**Crystals with the rock-salt structure: mean nearest-neighbour distance, Poisson's ratio, Young's modulus and longitudinal speed of sound**

The following values of mean nearest-neighbour distance, Poisson's ratio, Young's modulus and longitudinal speed of sound were obtained by calculation for 13 crystals with the rock-salt structure. All calculations used SevenNet-l3i5 as implemented in SevenNet 0.13.0.

```
crystal  mean nearest-neighbour distance (Å)  Poisson's ratio  Young's modulus (GPa)  longitudinal speed of sound (km/s)
SiC                                    2.026           0.2437                  467.1                               11.76
AlN                                    2.032           0.2310                  433.5                               11.14
ScN                                    2.255           0.2145                  341.6                                9.52
HfN                                    2.269           0.3027                  307.2                                5.52
LuN                                    2.377           0.2125                  307.5                                5.45
TmN                                    2.405           0.2098                  300.1                                5.56
PtSe                                   2.653           0.3895                   91.0                                3.85
ErS                                    2.733           0.3517                   90.4                                4.25
YS                                     2.770           0.3589                   80.9                                5.35
GdP                                    2.864           0.2814                  113.3                                4.67
PbSe                                   3.110           0.2980                   55.6                                3.07
GdSb                                   3.135           0.2956                   69.2                                3.50
SnTe                                   3.206           0.2611                   55.9                                3.32
```

The Young's modulus ranges from 55.6 GPa for PbSe to 467.1 GPa for SiC. As a tendency, the crystals whose mean nearest-neighbour distance is larger show a lower Young's modulus. GdP and ErS do not follow the tendency. The mean nearest-neighbour distance is 2.864 Å for GdP and 2.733 Å for ErS, so larger for GdP, while the Young's modulus of GdP (113.3 GPa) is higher than that of ErS (90.4 GPa).